**Table of minimum direct gaps for crystals of four elements**

Using VASP with HSEsol, we calculated the minimum direct gaps of 10 crystals of four elements. The table summarises these values. We take the crystal structures as relaxed earlier with PBE. The mean atomic mass is not a calculated result. It follows directly from the chemical formula.

| crystal | minimum direct gap (eV) | mean atomic mass (u) |
|---|---|---|
| ZrHfSn2O8 (Pmmm) | 3.3 | 53 |
| La2GaInO6 (R-3) | 4.7 | 56 |
| LaCuNCl (R3m) | 3.4 | 63 |
| TiSnPb2O6 (R3m) | 4.1 | 68 |
| SrLuCuS3 (Cmcm) | 2.5 | 70 |
| Zn2HgSeS2 (P3m1) | 0.4 | 79 |
| ZnCd2Te2S (P3m1) | 0.6 | 96 |
| Rb2SnI3Br3 (Fmm2) | 1.2 | 101 |
| Hg2Pb3Se2S3 (R3m) | 0.9 | 128 |
| ZnPb2Te2S (P3m1) | 1.7 | 128 |

The minimum direct gap ranges from 0.4 eV for Zn2HgSeS2 up to 4.7 eV for La2GaInO6. Crystals with a higher mean atomic mass mostly have a smaller minimum direct gap, although this is a tendency rather than a strict rule. Not every pair follows this. Although ZnPb2Te2S has a higher mean atomic mass than Zn2HgSeS2 (128 u against 79 u), its minimum direct gap is larger (1.7 eV against 0.4 eV). Likewise, TiSnPb2O6 and ZrHfSn2O8 do not follow the tendency. With 68 u, the mean atomic mass of TiSnPb2O6 is higher than the 53 u of ZrHfSn2O8, but its minimum direct gap of 4.1 eV is larger than the 3.3 eV found for ZrHfSn2O8. The mean minimum direct gap is 4.0 eV among the 3 crystals that contain oxygen and 1.5 eV among the rest.